The outward shift of the neighbours, density of states near the Fermi level and maximum shift of a host atom in this table come from PBEsol calculations in VASP 6.6.1 and cover 8 point defects in crystals that contain lutetium.

| crystal | crystal structure | defect | mean outward shift of neighbours (Å) | DOS within 0.4 eV of the Fermi level (states/eV per atom) | max. shift of a host atom (Å) |
|---|---|---|---|---|---|
| LuAlNiRe | F-43m | Al vacancy, cell of 31 atoms | -0.01 | 0.91 | 0.04 |
| LuMg6Sc | P-6m2 | Mg vacancy (site 2 of 2), cell of 23 atoms | -0.01 | 0.82 | 0.24 |
| LuAl2 | cubic Laves | Al vacancy, cell of 23 atoms | -0.07 | 0.60 | 0.07 |
| Lu2Pd2Pb | P4/mbm | Lu vacancy, cell of 29 atoms | -0.05 | 0.51 | 0.17 |
| LuCu5 | I-4m2 | Cu vacancy (16-fold site), −2% biaxial strain in the (001) plane, cell of 23 atoms | 0.02 | 0.46 | 0.04 |
| LuMgGa3In3 | P-4m2 | Mg-on-Lu antisite, cell of 32 atoms | -0.03 | 0.43 | 0.06 |
| LuGa3 | Cu3Au type | Lu-on-Ga antisite, cell of 32 atoms | 0.05 | 0.36 | 0.14 |
| LuH2 | fluorite | Lu vacancy, cell of 23 atoms | 0.14 | 0.18 | 0.14 |

Between maximum shift of a host atom and density of states near the Fermi level there is no clear pattern in this table.